## Crystals that contain iodine: band gap and mean nearest-neighbour distance

The table listed the band gap and mean nearest-neighbour distance of 15 crystals that contain iodine, calculated with r2SCAN in the unnamed code.

```
crystal,structure,band gap (eV),mean nearest-neighbour distance (Å)
Hg3SI,Pm-3m,0.000,2.882
Ag5I2N,R-3m,0.000,2.595
AgHgI2,P3m1,0.000,2.899
ZnCdIN,R3m,0.000,2.458
Ta2I,C2/m,0.000,2.731
KSnI3,cubic perovskite,0.448,3.366
Cs2RbSn3I9,P-3m1,0.448,3.362
K2SiI5Br,I4mm,0.496,2.890
Cs3La3Si2I4,Cc,0.764,3.247
CuAgI2,P3m1,1.490,2.667
Cs2Pb2I5Br,I4/mmm,1.728,3.359
InTlPb2I6,Amm2,2.306,3.277
TlCdI3,Cmcm,2.490,3.098
NaIO4,I4_1/a,2.654,1.901
K2Na3I5,I4/mmm,4.305,3.237
```

Sorting the crystals by band gap left their values of mean nearest-neighbour distance without any clear pattern.